**Volume per atom and density of states near the Fermi level of crystals of three elements**

Below you'll find the volume per atom and density of states near the Fermi level of 14 crystals of three elements. Everything was calculated in VASP at the PBEsol level.

```
crystal                    volume per atom (Å³)  DOS within 0.2 eV of the Fermi level (states/eV per atom)
Al2B3Sb5 (Imm2)                           21.90                                                        0.0
LiGa2Pt (Heusler)                         14.10                                                        0.2
Pb3SbP (Pmm2)                             33.80                                                        0.3
FePbO3 (cubic perovskite)                 11.18                                                        0.3
Zr4NbN5 (Immm)                            11.53                                                        0.4
BaInAs (I4_1md)                           31.19                                                        0.4
SiGeSn2 (Fmm2)                            22.00                                                        0.4
GeSn2Sb (Cm)                              25.22                                                        0.5
ZrTiGe2 (Pmma)                            17.16                                                        0.5
NbMoS4 (Cmmm)                             18.81                                                        0.6
NbV3Si4 (Pmmm)                            13.35                                                        0.7
ZrMoS4 (Cmmm)                             20.26                                                        0.7
ZnNiTe2 (R3m)                             24.84                                                        0.8
NiReBi (half-Heusler)                     18.27                                                        1.3
```

NiReBi has the highest density of states near the Fermi level here, 1.3 states/eV per atom. At the other end is Al2B3Sb5, with 0.0 states/eV per atom. There's no obvious trend connecting volume per atom with density of states near the Fermi level in these data. Of the crystals listed, 3 contain antimony. Their density of states near the Fermi level averages 0.3 states/eV per atom, against 0.6 states/eV per atom for the remaining ones.